## A survey of maximum atomic spin moment and gap between filled and empty levels in fluorine interstitials

Listed below are 11 fluorine interstitials together with their maximum atomic spin moment and gap between filled and empty levels, as calculated with HSE06@PBE in GPAW. The crystal structures had been relaxed beforehand with PBE.

```json
[
  {"crystal": "GeSnO4", "crystal structure": "Cmmm", "defect": "F interstitial, cell of 25 atoms", "max. spin moment of an atom (μB)": 0.430, "gap between filled and empty levels (eV)": 2.7},
  {"crystal": "AlInO3", "crystal structure": "R32", "defect": "F interstitial, cell of 41 atoms", "max. spin moment of an atom (μB)": 0.424, "gap between filled and empty levels (eV)": 3.1},
  {"crystal": "GeO2", "crystal structure": "P4_2/mnm", "defect": "F interstitial, cell of 25 atoms", "max. spin moment of an atom (μB)": 0.398, "gap between filled and empty levels (eV)": 3.1},
  {"crystal": "RbBiF6", "crystal structure": "R-3", "defect": "F interstitial, +2% biaxial strain in the (0001) plane, cell of 25 atoms", "max. spin moment of an atom (μB)": 0.382, "gap between filled and empty levels (eV)": 3.6},
  {"crystal": "MgF2", "crystal structure": "Imma", "defect": "F interstitial, cell of 25 atoms", "max. spin moment of an atom (μB)": 0.380, "gap between filled and empty levels (eV)": 3.3},
  {"crystal": "KAuF4", "crystal structure": "I4/mcm", "defect": "F interstitial, cell of 25 atoms", "max. spin moment of an atom (μB)": 0.370, "gap between filled and empty levels (eV)": 2.3},
  {"crystal": "Zr3HfO8", "crystal structure": "I-42m", "defect": "F interstitial, cell of 25 atoms", "max. spin moment of an atom (μB)": 0.314, "gap between filled and empty levels (eV)": 3.1},
  {"crystal": "MgZn3O4", "crystal structure": "Pm-3m", "defect": "F interstitial, cell of 33 atoms", "max. spin moment of an atom (μB)": 0.308, "gap between filled and empty levels (eV)": 2.6},
  {"crystal": "CsTlSnF6", "crystal structure": "P3m1", "defect": "F interstitial, cell of 28 atoms", "max. spin moment of an atom (μB)": 0.291, "gap between filled and empty levels (eV)": 1.4},
  {"crystal": "Ca3PbF8", "crystal structure": "P4/mmm", "defect": "F interstitial, cell of 25 atoms", "max. spin moment of an atom (μB)": 0.282, "gap between filled and empty levels (eV)": 1.1},
  {"crystal": "Li6ZnCl8", "crystal structure": "Fm-3m", "defect": "F interstitial, cell of 31 atoms", "max. spin moment of an atom (μB)": 0.245, "gap between filled and empty levels (eV)": 1.9}
]
```

As a rule, crystals with a larger maximum atomic spin moment also tend to have a larger gap between filled and empty levels, though the tendency is not strict. One exception is the F interstitial in GeSnO4: its maximum atomic spin moment of 0.430 μB is larger than that of the F interstitial in MgF2 (0.380 μB), but its gap between filled and empty levels, 2.7 eV, is smaller than the 3.3 eV of the F interstitial in MgF2. Another case is the F interstitial in AlInO3 compared with the F interstitial in RbBiF6. Although the F interstitial in AlInO3 has a larger maximum atomic spin moment (0.424 μB versus 0.382 μB), its gap between filled and empty levels (3.1 eV) is smaller than that of the F interstitial in RbBiF6 (3.6 eV). In this set, no crystal exceeds the F interstitial in RbBiF6 in gap between filled and empty levels (3.6 eV), and none falls below the F interstitial in Ca3PbF8 (1.1 eV).